## Mean nearest-neighbour distance and surface energy of films with (100) faces from calculation

The table below gives the mean nearest-neighbour distance and surface energy for 7 films with (100) faces. All values were obtained from PET-OMat-S calculations carried out in UPET.

```
crystal          crystal structure   film  mean nearest-neighbour distance (Å)  surface energy (J/m²)
GaTlTeSe(100)               P4/mbm  4.2 Å                                2.725                  0.145
NaCdAu2Ge2(100)               Imm2  6.4 Å                                2.713                  0.516
YMnAl(100)                  P4/nmm  6.3 Å                                2.593                  1.269
MnAlGe(100)                 P4/nmm  9.6 Å                                2.510                  1.333
Ni3Pd2(100)                   C2/m  3.7 Å                                2.494                  1.851
FeCoPd(100)                   I4mm  5.8 Å                                2.407                  1.768
Mn2InB2(100)                  Cmmm  8.6 Å                                2.063                  2.019
```

The mean nearest-neighbour distance and the surface energy are inversely correlated: where the mean nearest-neighbour distance is larger, the surface energy is usually lower. Comparing Ni3Pd2(100) and FeCoPd(100) shows a deviation from this behaviour, since Ni3Pd2(100) combines a larger mean nearest-neighbour distance (2.494 Å against 2.407 Å) with a surface energy that is higher (1.851 J/m² against 1.768 J/m²). Among the crystals considered, Mn2InB2(100) has the highest surface energy (2.019 J/m²), whereas GaTlTeSe(100) has the lowest surface energy (0.145 J/m²).